This table holds calculated minimum direct gap, ionisation energy, electron affinity and surface energy for 13 films that contain lithium. The method was PBE, run in VASP.

| crystal | crystal structure | film | minimum direct gap (eV) | ionisation energy (eV) | electron affinity (eV) | surface energy (J/m²) |
|---|---|---|---|---|---|---|
| LiCl(001) | rock salt | 10.3 Å | 5.91 | 7.12 | 1.26 | 0.1 |
| CsLiBr2(100) | P4/nmm | 15.7 Å | 4.26 | 5.94 | 1.73 | 0.1 |
| LiNbO3(10-11) | R-3 | 8.7 Å | 3.73 | 7.32 | 3.67 | 0.6 |
| LiC(100) | Immm | 5.4 Å | 3.39 | 5.94 | 2.58 | 0.5 |
| Li3AgBrCl3(100) | I4mm | 10.3 Å | 3.34 | 5.89 | 3.20 | 0.1 |
| LiGaS2(11-20) | R3m | 7.2 Å | 3.08 | 6.40 | 3.42 | 0.0 |
| LiPbIO(010) | C2/m | 6.1 Å | 2.85 | 5.65 | 2.79 | 0.2 |
| Li4SiGeS6(010) | Cm | 11.8 Å | 2.51 | 5.97 | 3.55 | 0.2 |
| Li3PSe4(100) | I-42m | 6.0 Å | 1.95 | 5.22 | 3.31 | 0.3 |
| Li2HfN2(10-11) | P-3m1 | 10.0 Å | 1.28 | 3.45 | 2.28 | 2.2 |
| LiBC(11-20) | P6_3/mmc | 8.2 Å | 1.24 | 4.58 | 3.37 | 2.7 |
| Na2LiGaAs2(110) | Cmce | 9.2 Å | 0.88 | 4.11 | 3.38 | 0.5 |
| Li3Sb(110) | Fm-3m | 4.6 Å | 0.59 | 3.49 | 2.89 | 0.5 |

The ionisation energy ranges from 3.45 eV for Li2HfN2(10-11) to 7.32 eV for LiNbO3(10-11). Compare the ionisation energy with the minimum direct gap. In most cases the crystal whose ionisation energy is higher also has the larger minimum direct gap. Li4SiGeS6(010) and Li3AgBrCl3(100) break the pattern. With 5.97 eV against 5.89 eV, Li4SiGeS6(010) has the higher ionisation energy. Its minimum direct gap of 2.51 eV is smaller than the 3.34 eV of Li3AgBrCl3(100).